**Debye temperature, electronic permittivity and volume per atom of crystals of space group P3_221**

Listed below are the Debye temperature, electronic permittivity and volume per atom of 6 crystals of space group P3_221. The values were calculated with VASP 6.6.1 at the PBEsol level.

| crystal | elastic Debye temperature (K) | electronic relative permittivity | volume per atom (Å³) |
|---|---|---|---|
| AlNO4 | 546 | 3.00 | 9.82 |
| SiO2 | 541 | 2.48 | 12.90 |
| AlAsO4 | 368 | 2.75 | 13.90 |
| GeO2 | 335 | 3.18 | 13.62 |
| SiS2 | 318 | 6.26 | 20.98 |
| S | 202 | 5.61 | 24.91 |

The upper end of the electronic permittivity range is occupied by SiS2 (6.26) and the lower end by SiO2 (2.48). Crystals with a higher electronic permittivity tend to show a lower Debye temperature. One counterexample is found in AlNO4, whose electronic permittivity is higher than that of SiO2 (3.00 against 2.48) while its Debye temperature is higher (546 K against 541 K).